# Longitudinal speed of sound, bulk modulus and elastic constant C44 of selected crystals that contain oxygen

The table below lists longitudinal speed of sound, bulk modulus and elastic constant C44 for 12 crystals that contain oxygen, calculated with PBEsol in VASP 6.6.1.

| crystal | longitudinal speed of sound (km/s) | bulk modulus (GPa) | C44 (GPa) |
|---|---|---|---|
| CO2 (P4_12_12) | 9.90 | 131.75 | 194 |
| NiP2O6 (P-31m) | 8.94 | 207.60 | 88 |
| SiGeO4 (F-43m) | 8.79 | 131.53 | 64 |
| K2TaVO6 (Fm-3m) | 7.75 | 195.16 | 111 |
| MgNi2O3 (P-3m1) | 7.47 | 197.19 | 103 |
| V2Cd2O7 (Fd-3m) | 7.20 | 188.67 | 96 |
| LaCuO3 (cubic perovskite) | 6.51 | 193.21 | 81 |
| CaZn3O4 (I-42m) | 5.83 | 124.52 | 48 |
| La2MnCdO6 (R-3) | 5.24 | 145.13 | 26 |
| Na2InH4ClO4 (P4/nmm) | 4.13 | 30.61 | 19 |
| Ba3GeO (Pm-3m) | 3.75 | 42.41 | 25 |
| AgNO3 (R-3c) | 3.67 | 46.60 | 11 |

- The highest longitudinal speed of sound in the table belongs to CO2 (9.90 km/s), the lowest to AgNO3 (3.67 km/s).
- Crystals with a higher longitudinal speed of sound tend to have a higher elastic constant C44 as well, though not without exceptions.
- Compare SiGeO4 with V2Cd2O7: longitudinal speed of sound 8.79 km/s against 7.20 km/s, so SiGeO4 has the higher longitudinal speed of sound. Its elastic constant C44, 64 GPa, is still lower than the 96 GPa of V2Cd2O7.

These results don't establish that all the crystals can be made. A few exist only on paper.